### Outward shift of the neighbours, density of states near the Fermi level and maximum shift of a host atom of point defects in crystals that contain silver, calculated values

For 6 point defects in crystals that contain silver, the outward shift of the neighbours, density of states near the Fermi level and maximum shift of a host atom were computed with PBE in VASP. The table shows them.

| crystal | crystal structure | defect | mean outward shift of neighbours (Å) | DOS within 0.4 eV of the Fermi level (states/eV per atom) | max. shift of a host atom (Å) |
|---|---|---|---|---|---|
| Ag3Sn | Pmmn | Ag-on-Sn antisite, cell of 32 atoms | -0.044 | 0.28 | 0.060 |
| AgInTe2 | R3m | Te vacancy (next to 1 Ag and 3 In), cell of 27 atoms | -0.268 | 0.40 | 0.528 |
| Ta2Nb2Al10CuAg | I4/mmm | Al-on-Nb antisite, cell of 32 atoms | 0.060 | 0.41 | 0.462 |
| HfGa2Ag | P4/mmm | Hf-on-Ag antisite, cell of 32 atoms | 0.034 | 0.39 | 0.116 |
| AgAu | R-3m | Au-on-Ag antisite, cell of 32 atoms | 0.003 | 0.28 | 0.009 |
| InAg9SnSb | P4mm | Ag vacancy (next to 8 Ag and 4 Sb), cell of 23 atoms | -0.032 | 0.36 | 0.057 |

In most cases, the crystal with the larger maximum shift of a host atom also has the higher density of states near the Fermi level. Not every pair follows the tendency. The Ag-on-Sn antisite in Ag3Sn has a larger maximum shift of a host atom than the Ag vacancy in InAg9SnSb (0.060 Å against 0.057 Å), yet its density of states near the Fermi level of 0.28 states/eV per atom is lower than the 0.36 states/eV per atom of the Ag vacancy in InAg9SnSb.